Listed below are the density of states near the Fermi level, mean nearest-neighbour distance and density of 13 crystals that contain tellurium, as calculated using PBE+D3(BJ) and the unnamed code. The mean atomic mass was obtained from the formula and not from the calculations.

| crystal | structure | DOS within 0.2 eV of the Fermi level (states/eV per atom) | mean atomic mass (u) | mean nearest-neighbour distance (Å) | density (g/cm³) |
|---|---|---|---|---|---|
| Ti3Te2Se4 | P-3m1 | 0.4 | 79.4 | 2.61 | 6.00 |
| KAlTe2 | Amm2 | 0.4 | 80.3 | 2.84 | 4.27 |
| TiGePTe2 | R3m | 0.4 | 81.3 | 2.65 | 6.08 |
| Cu2TeSe | Pmm2 | 0.4 | 83.4 | 2.48 | 7.16 |
| TiTeSe | P3m1 | 0.4 | 84.8 | 2.61 | 6.12 |
| Ga2TeSe2 | R-3m | 0.3 | 85.0 | 2.60 | 6.10 |
| Zr3Te5S | P3m1 | 0.3 | 104.9 | 2.81 | 6.37 |
| HfTeS | P3m1 | 0.2 | 112.7 | 2.65 | 7.42 |
| GaSbTe3 | C2/m | 0.4 | 114.9 | 2.81 | 6.61 |
| ReWTe2S2 | P-6m2 | 0.3 | 114.9 | 2.56 | 9.16 |
| PtMoTe2Se2 | P3m1 | 0.5 | 117.4 | 2.61 | 8.77 |
| ScBi3Te2Se | R3m | 0.5 | 143.7 | 2.97 | 8.22 |
| HfPt2Te6 | C2/m | 0.3 | 148.2 | 2.74 | 9.31 |

Of all entries, HfPt2Te6 shows the highest density, 9.31 g/cm³, and KAlTe2 the lowest, 4.27 g/cm³. Crystals with a higher mean atomic mass tend to have a higher density as well.

Not all crystals follow this pattern. The mean atomic mass is higher for Ga2TeSe2 (85.0 u) than for Cu2TeSe (83.4 u), whereas the density of Ga2TeSe2 (6.10 g/cm³) is lower than that of Cu2TeSe (7.16 g/cm³). Density equals the mean atomic mass divided by the volume per atom. For Ga2TeSe2, the heavier atoms are outweighed by a volume per atom of 23.135 Å³, compared with 19.351 Å³ for Cu2TeSe, and Ga2TeSe2 is therefore the less dense crystal. ScBi3Te2Se and ReWTe2S2 likewise do not follow the tendency. With 143.7 u, the mean atomic mass of ScBi3Te2Se is higher than the 114.9 u of ReWTe2S2, but its density (8.22 g/cm³) is lower than that of ReWTe2S2 (9.16 g/cm³). That ScBi3Te2Se is less dense than ReWTe2S2 while having heavier atoms is explained by the volume per atom, which is 29.040 Å³ for ScBi3Te2Se against 20.819 Å³ for ReWTe2S2. Because density is the mean atomic mass over the volume per atom, the larger volume fully accounts for the result. The present calculations give no indication of whether every crystal considered can be synthesised. Some exist only as hypothetical structures.